# Calculated change in volume per atom and distance to the site's neighbours for point defects in crystals that contain cadmium

The table below lists the change in volume per atom and distance to the site's neighbours of 8 point defects in crystals that contain cadmium. All values were calculated with LDA in VASP 6.6.1.

```
crystal,crystal structure,defect,change in volume (%),mean distance to neighbours (Å)
Cd2AsBr,R3m,"Cu-doped, cell of 28 atoms",-2.68,2.2702
MgZn3Cd2O6,P3m1,"Al-doped, cell of 36 atoms",-2.06,1.7723
Zn4CdSe2S3,R3m,"As-doped, cell of 30 atoms",-0.28,2.3610
Mg3Zn2CdO6,P3m1,"Ni-doped, cell of 36 atoms",-0.26,1.9386
ZnCd3S4,P3m1,"Sb-doped, −2.4% biaxial strain in the (0001) plane, cell of 32 atoms",1.41,2.6893
MgCdTe2,P4/mmm,"Bi-doped, cell of 32 atoms",1.67,3.0336
Cd8Te5Se3,Pm,12.5% In,1.99,2.7393
Mg2Cd2SeS3,Pmm2,25% Bi,4.32,2.7906
```

Mg2Cd2SeS3 with 25% Bi had the largest change in volume per atom of all the crystals, 4.32 %, whereas the change in volume per atom of Cu-doped Cd2AsBr was the smallest, -2.68 %. Crystals with a larger change in volume per atom tended to have a larger distance to the site's neighbours as well. The trend was broken by Al-doped MgZn3Cd2O6 and Cu-doped Cd2AsBr: although the change in volume per atom of Al-doped MgZn3Cd2O6 (-2.06 %) was larger than that of Cu-doped Cd2AsBr (-2.68 %), its distance to the site's neighbours (1.7723 Å) was smaller than that of Cu-doped Cd2AsBr (2.2702 Å). For the 3 crystals that contain selenium, the mean change in volume per atom came to 2.01 %, compared with -0.38 % for all the others.